### Crystals that contain silver, calculated density and volume per atom

The following values of density and volume per atom were calculated for 12 crystals that contain silver with PBEsol, using VASP.

```
crystal,structure,density (g/cm³),volume per atom (Å³)
LuAg3P2,Imm2,8.80,17.6
GaAg3,Cu3Au type,9.93,16.4
InAg,CsCl type,9.24,20.0
LuAg3,Fm-3m,10.97,18.9
AgAu2Cl3,P3m1,7.12,23.6
In5AgSe8,P-42m,5.59,27.9
NaAg2H3,Cmmm,5.26,12.7
AgHgF3,cubic perovskite,6.87,17.7
LaAgS2,P4/nmm,5.77,22.4
SrAg4Sb2,R-3m,8.05,22.5
ZrAgAu,I4mm,12.01,18.2
Ag5Pb2O6,P-31m,8.96,15.0
```

Sorting by the volume per atom does not bring the density into any recognizable order. The relation used is: density in g/cm³ = 1.6605 × mean atomic mass in u / volume per atom in Å³. The largest volume per atom in the table belongs to In5AgSe8, at 27.9 Å³. The smallest volume per atom belongs to NaAg2H3, at 12.7 Å³.